Computed maximum gap near the Fermi level, distance to the site's neighbours and change in volume per atom of selected point defects in crystals that contain molybdenum

For 11 point defects in crystals that contain molybdenum, the maximum gap near the Fermi level, distance to the site's neighbours and change in volume per atom given here were calculated with r2SCAN+D3(BJ)-ATM, using the unnamed plane-wave code.

| crystal | crystal structure | defect | max. gap near the Fermi level (eV) | mean distance to neighbours (Å) | change in volume (%) |
|---|---|---|---|---|---|
| WMo3S8 | Pmm2 | P-doped, cell of 24 atoms | 0.4 | 2.410 | -1.0 |
| WMoS4 | P-6m2 | 25% Sc, −0.5% biaxial strain in the (0001) plane | 0.7 | 2.452 | -1.0 |
| Mo4Se3S5 | P3m1 | As-doped, cell of 36 atoms | 0.4 | 2.527 | -0.6 |
| CaMoO4 | I4_1/a | Ta-doped, cell of 48 atoms | 3.5 | 1.864 | 0.0 |
| Sr2ZnMoO6 | I4/m | W-doped, cell of 40 atoms | 2.6 | 1.915 | 0.2 |
| MoSeS | R3m | Br-doped, −3% biaxial strain in the (0001) plane, cell of 36 atoms | 1.1 | 2.589 | 0.8 |
| Mo2Te3Se | P3m1 | Br-doped, cell of 24 atoms | 0.6 | 2.660 | 0.8 |
| Mo3Se4 | R-3 | 6.25% Te | 1.0 | 2.736 | 1.1 |
| MoSe2 | P6_3/mmc | Sc-doped, cell of 24 atoms | 0.5 | 2.606 | 1.7 |
| MoS2 | R3m | I-doped, cell of 48 atoms | 0.8 | 2.786 | 2.5 |
| Ba3MoO6 | C2/m | P-doped, cell of 30 atoms | 1.1 | 2.598 | 4.3 |

At the upper end of the distance to the site's neighbours values stands I-doped MoS2, with 2.786 Å. At the lower end stands Ta-doped CaMoO4, with 1.864 Å. The change in volume per atom and the distance to the site's neighbours tend to increase together: where the change in volume per atom is larger, the distance to the site's neighbours is mostly larger too.

The tendency does not hold for P-doped Ba3MoO6 and Mo3Se4 with 6.25% Te. With a change in volume per atom of 4.3 %, P-doped Ba3MoO6 exceeds Mo3Se4 with 6.25% Te (1.1 %) in this respect, but its distance to the site's neighbours of 2.598 Å is smaller than that of Mo3Se4 with 6.25% Te, which is 2.736 Å. Another case of this kind concerns Ta-doped CaMoO4 and WMoS4 with 25% Sc. The change in volume per atom of Ta-doped CaMoO4 is larger, at 0.0 % as opposed to -1.0 %, while its distance to the site's neighbours is smaller, with 1.864 Å for Ta-doped CaMoO4 and 2.452 Å for WMoS4 with 25% Sc. Averaged over the 3 crystals that contain oxygen, the distance to the site's neighbours is 2.126 Å. For the others it is 2.596 Å.